The Fermi velocities shown here were calculated for 11 crystals of four elements with VASP at the PBEsol level. Unlike the other values, the mean atomic mass comes directly from the formula.

| crystal | mean atomic mass (u) | mean Fermi velocity (×10⁵ m/s) |
|---|---|---|
| HfMoCN (P4/mmm) | 75 | 5.4 |
| VGeSnC (P3m1) | 64 | 2.8 |
| MnAlCoSi (F-43m) | 42 | 3.1 |
| TaCoRhRu (Pmmm) | 111 | 3.8 |
| TaCoRuMo (Pmmm) | 109 | 4.5 |
| TaGeSnC (P3m1) | 96 | 4.4 |
| NiAgSbCl (R3m) | 81 | 3.4 |
| ZrNbCN (P4/mmm) | 53 | 7.9 |
| ZrVSnC (P3m1) | 68 | 2.0 |
| LaZrCoAu (Amm2) | 122 | 3.3 |
| TiCoCuPt (Pmmm) | 91 | 3.5 |

Across these crystals, the mean atomic mass varies without a clear dependence on the Fermi velocity.